## Crystals of space group P4/mmm and their maximum atomic spin moments

For 19 crystals of space group P4/mmm, we compute the maximum atomic spin moments with LDA, using SIESTA, and collect the results in the table below. Before these calculations, we relax the crystal structures with PBEsol. The column for mean atomic mass needs no calculation, since the formula alone determines it.

```
crystal     max. spin moment of an atom (μB)  mean atomic mass (u)
KCoF3                                   2.59                  31.0
TiCrN2                                  2.11                  32.0
SrCoCO2                                 0.55                  38.1
Sr2Mn2O5                                3.13                  40.6
Al2CoCu                                 0.00                  44.1
BaCaRu2O6                               0.64                  47.6
MnNi2Si                                 3.33                  50.1
MnFe3                                   2.28                  55.6
Ba2MnZnO4                               3.18                  57.4
Fe6CoGe                                 2.39                  58.3
ZnNi6Ge                                 0.08                  61.3
FeNi2Ge                                 2.03                  61.5
MnGa                                    2.08                  62.3
FeGe2                                   0.13                  67.0
TiMnCo4Sn2                              3.30                  72.0
TaRuPb2O6                               0.56                  79.2
FeAg                                    2.82                  81.9
MnIr                                    1.84                 123.6
MnCoPt6                                 3.59                 160.5
```

The maximum atomic spin moment ranges from 0.00 μB for Al2CoCu up to 3.59 μB for MnCoPt6. Sorting the crystals by mean atomic mass does not bring the maximum atomic spin moment into any clear order. With a mean atomic mass of 61.3 u for ZnNi6Ge and 62.3 u for MnGa, the two crystals are almost equal in this respect, yet the maximum atomic spin moment is 0.08 μB for ZnNi6Ge and 2.08 μB for MnGa. The mean maximum atomic spin moment is 2.84 μB for the 8 crystals that contain manganese, compared with 1.26 μB for the rest of the table.